This table gives the maximum atomic spin moment and gap between filled and empty levels of 9 point defects in crystals that contain phosphorus as calculated with r2SCAN in VASP 6.6.1.

| crystal | crystal structure | defect | max. spin moment of an atom (μB) | gap between filled and empty levels (eV) |
|---|---|---|---|---|
| FePS | P2_1/c | 25% Si | 1.2 | 0.00 |
| Ca3Zn2Cu2P4 | P-3m1 | Zn-on-P antisite (4-fold site), cell of 44 atoms | 0.1 | 0.00 |
| MnAgPO4 | P-1 | Si-doped, cell of 28 atoms | 4.5 | 0.00 |
| CsSbP2O8 | P-3 | 4.17% N | 0.6 | 0.00 |
| K2PO3F | Pnma | K vacancy (8-fold site), cell of 27 atoms | 0.1 | 0.00 |
| Sr3P2O8 | R-3m | Sr vacancy (6-fold site), cell of 51 atoms | 0.1 | 0.03 |
| AlGaAsP | P3m1 | As interstitial, cell of 37 atoms | 0.2 | 0.04 |
| BPO4 | I-4 | Sn-doped, cell of 48 atoms | 0.3 | 0.71 |
| Al6P5N | P31m | N interstitial, cell of 37 atoms | 0.3 | 0.87 |

Between the maximum atomic spin moment and the gap between filled and empty levels, no consistent trend can be seen here.